The following table summarizes the volume per atom and formation energy calculated for 7 crystals of space group I4/mmm that contain carbon, where every calculation used PET-OMAD-S in UPET.

\begin{tabular}{lrr}
\hline
crystal & volume per atom (Å³) & formation energy (eV/atom) \\
\hline
Zr4As4C & 25.69 & -0.39 \\
Nb2CN & 10.78 & -0.92 \\
Zr2Hf5C7 & 12.39 & -0.99 \\
Zr2Hf2C3N & 12.25 & -1.28 \\
MgC2 & 12.03 & 0.48 \\
Zr2HfC3 & 12.57 & -0.96 \\
Li2CN2 & 11.64 & -0.73 \\
\hline
\end{tabular}

The highest formation energy in the table is found for MgC2, at 0.48 eV/atom, and the lowest for Zr2Hf2C3N, at −1.28 eV/atom. Comparing the formation energy with the volume per atom, we find no clear trend in this table. The 3 crystals that contain hafnium have a mean formation energy of −1.08 eV/atom, while the remaining ones average −0.39 eV/atom.